## Results for crystals of space group C2/m that contain chlorine: band gap, lattice parameter c and density

The table below lists the band gap, lattice parameter c and density of 9 crystals of space group C2/m that contain chlorine, all calculated with PBE+D3 in CP2K.

```
crystal      band gap (eV)  c (Å)  density (g/cm³)
Bi4PClO4             0.264  8.136             8.26
Hg3Bi2S2Cl8          2.770  9.358             5.51
Cd3Bi2S2Cl8          2.582  9.174             4.55
Zn3Bi2S2Cl8          2.543  9.071             4.36
InAgCl4              1.678  6.871             3.97
Mg3Bi2S2Cl8          1.849  8.884             3.69
CaCdCl4              3.638  6.961             3.08
NaInCl4              3.031  7.000             2.98
AlCl3                5.030  6.191             2.45
```

Of the crystals in the table, Hg3Bi2S2Cl8 had the largest lattice parameter c (9.358 Å) and AlCl3 the smallest lattice parameter c (6.191 Å). A higher density tended to go with a larger lattice parameter c in this table.

Bi4PClO4 and Cd3Bi2S2Cl8 were one exception. Although Bi4PClO4 had the higher density (8.26 g/cm³, against 4.55 g/cm³ for Cd3Bi2S2Cl8), its lattice parameter c of 8.136 Å was smaller than the 9.174 Å of Cd3Bi2S2Cl8. For InAgCl4 and NaInCl4 the tendency did not hold either. The density was 3.97 g/cm³ for InAgCl4 and 2.98 g/cm³ for NaInCl4, so the density of InAgCl4 was higher. The lattice parameter c was 6.871 Å for InAgCl4 and 7.000 Å for NaInCl4, so the lattice parameter c of InAgCl4 was smaller.